## Crystals that contain silicon and their computed minimum direct gaps

Below are minimum direct gaps of 19 crystals that contain silicon. They come from r2SCAN calculations run in the unnamed plane-wave code. All structures come from an earlier relaxation with PBE. No calculation was needed for the mean atomic mass. The formula gives it.

| crystal | structure | mean atomic mass (u) | minimum direct gap (eV) |
|---|---|---|---|
| SiC | R3m | 20.0 | 3.368 |
| TiSi3O8 | Pmm2 | 21.7 | 2.125 |
| Mg4SiGeO8 | I-4 | 23.3 | 4.234 |
| Si4GeC5 | R3m | 24.5 | 3.828 |
| ZrSi5N8 | Pm | 24.6 | 3.136 |
| TiSiC2 | P3m1 | 25.0 | 1.660 |
| Sc2SiGeO7 | Cm | 27.5 | 5.070 |
| ZnSiO3 | R-3 | 28.3 | 4.524 |
| MgZnSiGeO6 | R3 | 28.6 | 4.143 |
| Si4SnC5 | R3m | 29.1 | 2.927 |
| Zr2SiGeO8 | Cmmm | 34.3 | 1.811 |
| ZrSiC2 | P3m1 | 35.8 | 1.440 |
| ZrHfSi2O8 | C222 | 37.8 | 4.114 |
| ZrHfSi2O8 | Pm | 37.8 | 4.813 |
| ZrHfSiGeO8 | Cm | 41.5 | 4.305 |
| In4SiGe3O14 | R-3m | 42.2 | 1.749 |
| Zr2HfSiO8 | Amm2 | 43.1 | 4.175 |
| Zr2HfSiO8 | Cmmm | 43.1 | 3.019 |
| Si3Ge2 | Imm2 | 45.9 | 0.611 |

The largest minimum direct gap belongs to Sc2SiGeO7. The smallest belongs to Si3Ge2. No clear pattern links the mean atomic mass to the minimum direct gap in this set. With a mean atomic mass of 41.5 u, ZrHfSiGeO8 nearly matches In4SiGe3O14 at 42.2 u. The minimum direct gap is 4.305 eV for ZrHfSiGeO8 but 1.749 eV for In4SiGe3O14.